This report covers 12 point defects in crystals that contain iodine. Their maximum gap near the Fermi level and maximum atomic spin moment were obtained from r2SCAN calculations carried out with VASP 6.6.1.

| crystal | crystal structure | defect | max. gap near the Fermi level (eV) | max. spin moment of an atom (μB) |
|---|---|---|---|---|
| TlGeI3 | Cmcm | Ge-on-I antisite (site 2 of 2), cell of 30 atoms | 0.9 | 0.20 |
| Cs2SnI4BrCl | I4mm | Cl interstitial, cell of 37 atoms | 0.9 | 0.20 |
| NbS2I2 | – | 8.33% Te, sheet | 0.9 | 0.41 |
| CsIO3 | R3m | P-doped, cell of 45 atoms | 1.2 | 0.37 |
| KIF4 | I4/mcm | Te-doped, cell of 24 atoms | 1.6 | 0.49 |
| Sr2H3I | P-3m1 | H vacancy (12-fold site), cell of 23 atoms | 1.9 | 0.03 |
| AgIO3 | P6_3 | 16.7% W | 2.1 | 0.07 |
| CdI2 | – | 12.5% S, sheet | 2.1 | 0.47 |
| LiIO3 | P6_3 | Co-doped, cell of 30 atoms | 2.4 | 1.96 |
| Cs2IF | P4/mbm | Se-doped, cell of 32 atoms | 2.4 | 0.49 |
| BaI2 | P-62m | Ba vacancy (site 1 of 2), cell of 26 atoms | 3.2 | 0.18 |
| KI | rock salt | Pb-doped, cell of 32 atoms | 3.7 | 0.33 |

For this set of crystals there is no obvious connection between the maximum atomic spin moment and the maximum gap near the Fermi level.